# Crystals of space group P4mm that contain phosphorus: lattice parameter a and formation energy

We calculated lattice parameter a and formation energy for 11 crystals of space group P4mm that contain phosphorus with PBE, using GPAW. The table gives the results. Mean atomic masses are taken from the formulas, not from the calculations.

```
crystal    a (Å)  mean atomic mass (u)  formation energy (eV/atom)
Cu2SiAsP   3.542                    52                        0.19
Fe4AsP     3.567                    55                       -0.21
Zr2Ge2PF   3.634                    63                       -1.13
Fe4SbP     3.689                    63                       -0.05
Cu2SnAsP   3.770                    70                        0.08
Cu2PbAsP   3.800                    88                        0.07
Na2Re2AsP  3.967                    87                       -0.13
Zn2GeAsP   4.060                    62                        0.09
Zn2SnAsP   4.140                    71                        0.01
BaPd2AsP   4.351                    91                       -0.78
BaSr2AsP   5.345                    84                       -0.92
```

The lattice parameter a is largest for BaSr2AsP, at 5.345 Å, and smallest for Cu2SiAsP, at 3.542 Å. Where the mean atomic mass is higher, the lattice parameter a is mostly larger as well. The trend does not hold for Cu2SnAsP and Zn2GeAsP. With 70 u against 62 u, the mean atomic mass of Cu2SnAsP is higher, while its lattice parameter a, 3.770 Å against 4.060 Å, is smaller.